For 7 films that contain arsenic, the table gives ionisation energy, electron affinity and minimum direct gap. The values come from vdW-DF-C09 calculations run in SIESTA. The crystal structures were relaxed beforehand with PBE.

| crystal | crystal structure | film | ionisation energy (eV) | electron affinity (eV) | minimum direct gap (eV) |
|---|---|---|---|---|---|
| Al2Ga3As5(11-20) | R3m | 8.1 Å | 5.114 | 4.0 | 1.415 |
| Al2AsP(11-20) | P3m1 | 7.9 Å | 5.597 | 3.8 | 1.822 |
| AlInSbAs(11-20) | P3m1 | 6.6 Å | 5.058 | 4.3 | 1.097 |
| B7As2P5(110) | – | 11 Å, As at the surface | 5.335 | 4.9 | 1.413 |
| AlAs(110) | zinc blende | 12.2 Å | 5.290 | 4.2 | 1.632 |
| AlGa2As3(100) | Imm2 | 10.2 Å | 5.043 | 4.2 | 1.288 |
| Al3AsP2(100) | I-4m2 | 7.9 Å | 5.520 | 4.3 | 1.657 |

At the top of the range in minimum direct gap stands Al2AsP(11-20) with 1.822 eV. At the bottom stands AlInSbAs(11-20) with 1.097 eV. On the whole, minimum direct gap follows ionisation energy: where the ionisation energy is higher, the minimum direct gap tends to be larger. The trend does not hold for AlInSbAs(11-20) and AlGa2As3(100). Although the ionisation energy of AlInSbAs(11-20) is higher (5.058 eV versus 5.043 eV), its minimum direct gap is smaller (1.097 eV versus 1.288 eV). For the 3 entries that contain phosphorus, the mean minimum direct gap comes to 1.631 eV, while the rest come to 1.358 eV.